# Calculated distance to the site's neighbours, substitution energy and change in volume per atom of manganese-doped crystals that contain oxygen

Each row of the table is one of 9 manganese-doped crystals that contain oxygen. The distance to the site's neighbours, substitution energy and change in volume per atom are given for each. The calculations used PBEsol and were run in the unnamed code.

```
crystal,crystal structure,defect,mean distance to neighbours (Å),substitution energy (eV),change in volume (%)
PbTiO3,P4mm,"Mn-doped, cell of 40 atoms",1.882,4.6,-2.721
WO3,P6/mmm,"Mn-doped, cell of 24 atoms",1.831,5.8,-2.643
IrO2,P4_2/mnm,"Mn-doped, cell of 24 atoms",1.915,-2.4,-1.567
Ba2LaRuO6,P-1,"Mn-doped, cell of 40 atoms",1.924,-1.5,-1.123
Co2CuBiO4,C2/m,"Mn-doped, cell of 32 atoms",2.010,-0.4,-0.140
Li4Co3OF8,Cm,"Mn-doped, cell of 48 atoms",2.028,-1.5,0.422
Cu2O,Pn-3m,"Mn-doped, cell of 48 atoms",1.874,0.1,0.581
BaFeO3,P6_3/mmc,"Mn-doped, cell of 30 atoms",1.906,-1.1,0.589
Li6BrClO2,P4/mmm,"Mn-doped, cell of 30 atoms",1.915,3.4,2.451
```

For Mn-doped Li4Co3OF8 the distance to the site's neighbours is 2.028 Å. No crystal in the table goes above that. For Mn-doped WO3 it is 1.831 Å, and none goes below. A rough rule holds in this set. A larger distance to the site's neighbours tends to come with a lower substitution energy. Treat it as a tendency only. Here is a case that breaks the rule. Mn-doped Co2CuBiO4 has a distance to the site's neighbours of 2.010 Å, Mn-doped IrO2 one of 1.915 Å. So the distance to the site's neighbours is larger for Mn-doped Co2CuBiO4. Its substitution energy is -0.4 eV, though, and that is higher than -2.4 eV for Mn-doped IrO2.

The defects are neutral. Their energies are for atoms exchanged with the pure elements.